### Work function, mean nearest-neighbour distance and density of states near the Fermi level of films with (001) faces that contain boron

For 10 films with (001) faces that contain boron, the table gives the work function, mean nearest-neighbour distance and density of states near the Fermi level as calculated with PBEsol in VASP 6.6.1.

```
crystal         crystal structure                    film  work function (eV)  mean nearest-neighbour distance (Å)  DOS within 0.2 eV of the Fermi level (states/eV per atom)
Al2Fe5B3(001)                   –  7 Å, Al at the surface                4.03                               2.0228                                                       0.67
AlNi3B2(001)                    –  9 Å, Al at the surface                4.10                               2.0138                                                       0.43
MoB(001)                     Cmcm                   6.1 Å                4.37                               2.0241                                                       0.66
Li2Pt3B(001)               P4_332                   6.8 Å                4.57                               2.2432                                                       0.33
CoNiB2(001)                P2_1/m                  16.0 Å                4.70                               1.9238                                                       0.48
Ni3B2P(001)                     –   9 Å, P at the surface                4.80                               2.0000                                                       0.31
CrB(001)                        –  9 Å, Cr at the surface                4.82                               1.9336                                                       0.75
Ta2NiPdB4(001)                  –  8 Å, Pd at the surface                5.14                               1.9780                                                       0.52
CoB(001)                     Pnma                   7.8 Å                5.17                               1.9055                                                       0.74
NiB(001)                     Cmcm                   8.9 Å                5.28                               1.9272                                                       0.29
```

There is no clear link between mean nearest-neighbour distance and density of states near the Fermi level here. The density of states near the Fermi level ranges from 0.29 states/eV per atom for NiB(001) to 0.75 states/eV per atom for CrB(001). Averaged over the 5 crystals that contain nickel, the density of states near the Fermi level is 0.41 states/eV per atom. For the others it is 0.63 states/eV per atom. Compare CoNiB2(001) and NiB(001): nearly equal mean nearest-neighbour distance (1.9238 Å, 1.9272 Å), clearly different density of states near the Fermi level (0.48 states/eV per atom, 0.29 states/eV per atom).